For 14 films with (010) faces that contain phosphorus I computed electron affinity and band gap at the PBEsol level in Quantum ESPRESSO. The table gives the values.

```
crystal,crystal structure,film,electron affinity (eV),band gap (eV)
Ga6As5P(010),Cm,11.9 Å,4.11,0.84
Al3Ga2P5(010),Cm,5.8 Å,5.20,0.39
Ga3SbAsP(010),Imm2,4.1 Å,3.92,0.84
Al3Ga2AsP4(010),Cm,3.9 Å,3.84,1.95
Ga2In2As3P(010),Cm,6.2 Å,4.75,0.32
Ga2AsP(010),Cm,11.7 Å,3.99,1.20
AlGaPN(010),Cm,3.5 Å,3.17,2.64
Bi4PClO4(010),C2/m,7.7 Å,3.54,1.00
AlGa2AsP2(010),Cm,3.9 Å,3.80,1.80
Ga3As2P(010),Imm2,5.9 Å,4.92,0.26
Al2BAs2P(010),–,"11 Å, P at the surface",4.11,0.57
Al2Ga2SbAsP2(010),Cm,10.0 Å,4.50,0.60
Ga3In2As3P2(010),Imm2,8.1 Å,4.11,0.80
Al2In3As2P3(010),Cm,8.2 Å,4.07,1.22
```

I find the largest electron affinity for Al3Ga2P5(010) (5.20 eV) and the smallest for AlGaPN(010) (3.17 eV). Sorting by electron affinity shows a tendency: the crystals with a larger electron affinity mostly have a smaller band gap. Al3Ga2AsP4(010) and Bi4PClO4(010) are an exception. Al3Ga2AsP4(010) has the larger electron affinity (3.84 eV against 3.54 eV). Yet its band gap is larger, at 1.95 eV against 1.00 eV.